A computational survey of maximum atomic spin moment and gap between filled and empty levels in fluorine interstitials in crystals that contain oxygen

Calculated values of the maximum atomic spin moment and gap between filled and empty levels are presented for 9 fluorine interstitials in crystals that contain oxygen. The calculations were carried out with VASP at the r2SCAN level.

| crystal | crystal structure | defect | max. spin moment of an atom (μB) | gap between filled and empty levels (eV) |
|---|---|---|---|---|
| Nb2O5 | Pbam | F interstitial, cell of 29 atoms | 0.73 | 1.77 |
| WMoO6 | P4mm | F interstitial, cell of 33 atoms | 0.66 | 0.13 |
| MgO | rock salt | F interstitial, cell of 55 atoms | 0.62 | 2.29 |
| InHO2 | Pmn2_1 | F interstitial, cell of 33 atoms | 0.30 | 0.83 |
| ZrHfGe2O8 | I-4 | F interstitial, cell of 25 atoms | 0.26 | 0.59 |
| GeBi2O5 | Cmc2_1 | F interstitial, cell of 33 atoms | 0.26 | 0.37 |
| ZrHf2GeO8 | I-42m | F interstitial, cell of 25 atoms | 0.21 | 0.02 |
| LiIO3 | P6_3 | F interstitial, cell of 31 atoms | 0.13 | 0.10 |
| ZrGeO4 | P4/nbm | F interstitial, cell of 25 atoms | 0.07 | 0.00 |

On the whole, the data show a positive tendency, with a larger gap between filled and empty levels mostly found alongside a larger maximum atomic spin moment. The F interstitial in WMoO6 and the F interstitial in InHO2 run counter to this tendency. The maximum atomic spin moment of the F interstitial in WMoO6 (0.66 μB) exceeds that of the F interstitial in InHO2 (0.30 μB), whereas the gap between filled and empty levels of the F interstitial in WMoO6 (0.13 eV) is smaller than that of the F interstitial in InHO2 (0.83 eV). The mean gap between filled and empty levels is 0.24 eV for the 4 crystals that contain germanium and 1.02 eV for all others.